Table of formation energy, mean nearest-neighbour distance and density for crystals of space group I-4 that contain oxygen

Calculations with MACE-MPA-0 in MACE 0.3.16 give the formation energy, mean nearest-neighbour distance and density of the 8 crystals of space group I-4 that contain oxygen listed below. The column of mean atomic masses is derived from the formulas rather than computed.

```
crystal     formation energy (eV/atom)  mean nearest-neighbour distance (Å)  density (g/cm³)  mean atomic mass (u)
ZnAlGaO4                         −2.25                               1.8319            4.143                  32.3
SiCO4                            −1.98                               1.4358            2.668                  17.3
KLaZrTiO6                        −3.21                               2.1230            5.210                  41.3
KLaZrHfO6                        −3.36                               2.2008            6.433                  54.4
LuTaSi2O8                        −3.09                               1.7466            7.478                  45.0
NaLaZrHfO6                       −3.35                               2.1802            6.388                  52.8
LiLaZrHfO6                       −3.32                               2.1685            6.276                  51.2
SrZrNbPbO6                       −2.74                               2.1864            6.749                  57.5
```

The formation energy ranges from −3.36 eV/atom for KLaZrHfO6 to −1.98 eV/atom for SiCO4. In general, the mean nearest-neighbour distance is smaller where the formation energy is higher, though not in every case. SrZrNbPbO6 and KLaZrTiO6 go against the tendency. With −2.74 eV/atom against −3.21 eV/atom, the formation energy of SrZrNbPbO6 is higher, while its mean nearest-neighbour distance, 2.1864 Å, is larger than that of KLaZrTiO6, 2.1230 Å. Changing one element down its group gives the series LiLaZrHfO6 −3.32 eV/atom, NaLaZrHfO6 −3.35 eV/atom, KLaZrHfO6 −3.36 eV/atom, in which the formation energy falls at each step.